Below, the formation energy, density and mean nearest-neighbour distance are listed for 14 crystals of space group Pmn2_1. These values were obtained from calculations with rev-vdW-DF2 in Quantum ESPRESSO. The column with the mean atomic mass is given by the formula alone and is not a calculated result.

| crystal | formation energy (eV/atom) | density (g/cm³) | mean atomic mass (u) | mean nearest-neighbour distance (Å) |
|---|---|---|---|---|
| Ge2NCl | −0.2546 | 4.54 | 48.68 | 2.15 |
| SnS | −0.5718 | 5.03 | 75.38 | 2.77 |
| Sn2AsF | −0.8206 | 5.41 | 82.83 | 2.51 |
| In2TeSe | −0.3845 | 5.48 | 109.05 | 2.73 |
| WSnS4 | −0.5361 | 5.52 | 71.80 | 2.42 |
| Sn2SeS | −0.5314 | 5.55 | 87.11 | 2.72 |
| Ge2TeSe | −0.1443 | 5.58 | 87.96 | 2.67 |
| GeSnSe2 | −0.3558 | 5.72 | 87.32 | 2.69 |
| Sn2TeSe | −0.3653 | 6.16 | 111.00 | 2.88 |
| GePbPBr | −0.4342 | 6.34 | 97.68 | 2.66 |
| Mo2Se3S | −0.7704 | 6.41 | 76.81 | 2.47 |
| Mo2Te3Se | −0.3236 | 7.41 | 108.95 | 2.64 |
| WSnTe4 | 0.0134 | 7.59 | 135.49 | 2.76 |
| Pb2TeSe | −0.4657 | 8.00 | 155.24 | 3.08 |

The mean nearest-neighbour distance ranges from 2.15 Å for Ge2NCl to 3.08 Å for Pb2TeSe. A tendency can be seen for the mean nearest-neighbour distance to be larger where the mean atomic mass is higher. An exception is seen with Mo2Te3Se and SnS: Mo2Te3Se has the higher mean atomic mass (108.95 u against 75.38 u), yet its mean nearest-neighbour distance (2.64 Å) is smaller than that of SnS (2.77 Å). When one element is exchanged for heavier members of the same group, as in Ge2TeSe 2.67 Å, Sn2TeSe 2.88 Å, Pb2TeSe 3.08 Å, the mean nearest-neighbour distance rises at each step.